# Mean nearest-neighbour distance and work function computed for a set of single layers

Each of the 8 single layers in the table was calculated with PBEsol in the unnamed code, and the table gives the resulting mean nearest-neighbour distance and work function.

```
crystal     mean nearest-neighbour distance (Å)  work function (eV)
Hf3TiTe8                                 2.8170                 4.8
Zr4Te3SeS4                               2.6353                 5.2
MnFeBr4                                  2.6010                 5.2
FeCl2                                    2.4238                 5.4
NbSn3S8                                  2.5155                 5.8
TiVSnS6                                  2.3821                 5.9
VWS4                                     2.3483                 5.9
Ti2W2MoS10                               2.3900                 6.0
```

Among these crystals, Hf3TiTe8 has the largest mean nearest-neighbour distance, 2.8170 Å, and VWS4 has the smallest, 2.3483 Å. There is a general tendency for a larger work function to go with a smaller mean nearest-neighbour distance. The tendency does not hold for Ti2W2MoS10 and VWS4. Although the work function of Ti2W2MoS10 is larger (6.0 eV compared with 5.9 eV), its mean nearest-neighbour distance of 2.3900 Å is larger than the 2.3483 Å of VWS4.